The 7 crystals of four elements in the table below are compared by their bulk modulus, elastic constant C44 and formation energy, which were computed with SevenNet at the SevenNet-0 level.

| crystal | structure | bulk modulus (GPa) | C44 (GPa) | formation energy (eV/atom) |
|---|---|---|---|---|
| AlNiAgRu | F-43m | 138.4 | 31.8 | 0.012 |
| Mn2FeSnC | P4/mmm | 193.4 | 34.7 | -0.055 |
| ScMn3Fe3Sn6 | P6mm | 94.0 | 26.0 | -0.149 |
| Ti4Fe2CN | P-3m1 | 153.4 | 65.4 | -0.697 |
| Sr2CrHgS4 | P4/mmm | 41.4 | 5.4 | -1.169 |
| HfTiCN | I-4m2 | 267.1 | 105.4 | -1.401 |
| ScAl2InO6 | R3 | 170.9 | 80.6 | -2.759 |

The two ends of the range of bulk modulus are HfTiCN, with the highest bulk modulus of 267.1 GPa, and Sr2CrHgS4, with the lowest bulk modulus of 41.4 GPa. There is a tendency in the table for a higher bulk modulus to go together with a higher elastic constant C44, even if not every crystal fits it. An example that breaks the trend is Mn2FeSnC, whose bulk modulus of 193.4 GPa is higher than the 153.4 GPa of Ti4Fe2CN, but whose elastic constant C44 of 34.7 GPa is lower than the 65.4 GPa of Ti4Fe2CN. Among the 3 crystals that contain carbon, the bulk modulus averages 204.6 GPa, whereas the other crystals average 111.2 GPa.